**Change in volume per atom and distance to the site's neighbours for a set of point defects in crystals that contain arsenic**

This table holds 13 point defects in crystals that contain arsenic. The change in volume per atom and distance to the site's neighbours shown for each were calculated with PBEsol in VASP.

```
crystal	crystal structure	defect	change in volume (%)	mean distance to neighbours (Å)
In6AsN5	R3	8.33% Ti	-1.50	1.963
B6AsP5	Cm	10% Si	0.64	2.014
GaInAsP	P3m1	Si-doped, cell of 36 atoms	0.18	2.413
InAs	wurtzite	25% Si	-5.37	2.487
Al2SbAs	R3m	Si-doped, cell of 28 atoms	-0.75	2.530
Ga2In3As4P	R3m	Hg-doped, cell of 30 atoms	-0.56	2.552
Al3SbAs2	I-4m2	Ge-doped, cell of 30 atoms	0.78	2.560
Ga3In3As5P	Pmm2	10% S	0.31	2.561
AlIn3As4	R3m	25% Si	-0.67	2.571
AlIn3As3P	P3m1	Sn-doped, cell of 32 atoms	0.64	2.614
In8As5P3	P2	12.5% Sn	1.74	2.677
In2AsP	P-4m2	25% Pb	5.79	2.757
Ga2In3As3P2	R3m	11.1% Te	2.49	2.799
```

Crystals with a larger change in volume per atom mostly have a larger distance to the site's neighbours as well. Compare B6AsP5 with 10% Si with AlIn3As4 with 25% Si: with change in volume per atom values of 0.64 % and −0.67 %, the change in volume per atom of B6AsP5 with 10% Si is larger. Its distance to the site's neighbours, however, is smaller, at 2.014 Å against 2.571 Å.